Listed below are 18 crystals of space group Cmmm together with their mean nearest-neighbour distance, band gap and density. These values were obtained from PW91 calculations in GPAW.

```
crystal,mean nearest-neighbour distance (Å),band gap (eV),density (g/cm³)
SiGeO4,1.8272,2.63,5.12
TiSiO4,1.8429,1.11,4.13
SnSiO4,1.8562,1.93,5.73
HfSiO4,1.8670,1.80,7.16
ZrSiO4,1.8689,1.50,4.83
TiGeO4,1.9294,1.20,4.99
HfGeO4,1.9587,1.45,7.71
YSc2F9,2.0418,6.23,2.69
Sc2BiF9,2.0558,4.54,3.43
HfSnO4,2.0897,2.21,7.89
TaSi,2.5983,0.00,10.91
Na2ScTe2F,2.6094,0.27,3.92
TiSi,2.6370,0.00,4.30
LiZn,2.6372,0.00,4.08
HfSi,2.7189,0.00,9.61
Na2YTe2F,2.7360,0.95,3.94
ZrSi,2.7391,0.00,5.44
WMo,2.7468,0.00,14.55
```

As a rule, though not without exceptions, the crystals with the larger band gap are those with the smaller mean nearest-neighbour distance. This does not hold for Sc2BiF9 and TiSiO4. The band gap is 4.54 eV for Sc2BiF9 and 1.11 eV for TiSiO4, whereas the mean nearest-neighbour distance is 2.0558 Å for Sc2BiF9 and 1.8429 Å for TiSiO4, so that the mean nearest-neighbour distance of Sc2BiF9 is larger. A mean band gap of 3.68 eV is obtained for the 3 crystals that contain scandium, against 0.99 eV for all others.

Volumes calculated with PW91 tend to be slightly larger than measured ones, so the densities are slightly too low.